# Crystals that contain boron: calculated band gaps

I calculated the band gaps of 7 crystals that contain boron with PBE+D2, using Quantum ESPRESSO, and collect the results in the table below. The structures used here had been relaxed with r2SCAN in advance. The mean atomic mass follows from the formula and does not depend on the calculations.

| crystal | band gap (eV) | mean atomic mass (u) |
|---|---|---|
| In2BN3 (P6_3mc) | 0.40 | 47.1 |
| Sc2BN3 (P6_3mc) | 2.12 | 23.8 |
| Al7BN8 (P3m1) | 3.90 | 19.5 |
| AlBN2 (Pmc2_1) | 4.20 | 16.5 |
| Al2BN3 (P6_3mc) | 4.42 | 17.8 |
| AlB3N4 (P6_3mc) | 5.07 | 14.4 |
| BN (wurtzite) | 5.27 | 12.4 |

Crystals with a higher mean atomic mass tend to have a smaller band gap, although the trend is not strict. This does not hold for Al2BN3 and AlBN2. Although Al2BN3 has the higher mean atomic mass (17.8 u against 16.5 u), its band gap (4.42 eV) is larger than that of AlBN2 (4.20 eV). I find a mean band gap of 4.40 eV for the 4 crystals that contain aluminium, and of 2.60 eV for the rest. I find the largest band gap for BN (5.27 eV) and the smallest band gap for In2BN3 (0.40 eV).